## Results for films that contain cobalt: maximum atomic spin moment, work function and density of states near the Fermi level

Collected below are the maximum atomic spin moment, work function and density of states near the Fermi level of 8 films that contain cobalt, obtained from RPBE calculations carried out with SIESTA. Before these calculations, all structures were relaxed with PBE.

```
crystal           crystal structure                     film  max. spin moment of an atom (μB)  work function (eV)  DOS within 0.2 eV of the Fermi level (states/eV per atom)
FeCoNi(100)                    Imm2                    6.2 Å                               3.0                 3.8                                                      1.147
Fe3Co2Ni(010)                  Cmmm                   17.5 Å                               3.0                 4.3                                                      0.909
FeCo(010)                      Cmmm                   12.1 Å                               2.9                 4.5                                                      0.859
CoAg(11-20)                 WC type                    5.4 Å                               1.9                 3.8                                                      1.219
CoCu(10-10)                   P-3m1                    8.7 Å                               1.8                 4.5                                                      0.688
AlCo3Ni2Ir2(100)                  –  10 Å, Al at the surface                               1.8                 4.2                                                      1.273
Co3Mo(10-10)               P6_3/mmc                    4.4 Å                               1.6                 4.1                                                      1.187
CoAuSe4(010)                 P2_1/c                   12.0 Å                               1.1                 4.9                                                      0.562
```

A higher density of states near the Fermi level generally goes along with a smaller work function in this table. Counter to this trend, the density of states near the Fermi level of AlCo3Ni2Ir2(100) (1.273 states/eV per atom) is higher than that of FeCoNi(100) (1.147 states/eV per atom), and yet the work function of AlCo3Ni2Ir2(100) (4.2 eV) is larger than that of FeCoNi(100) (3.8 eV).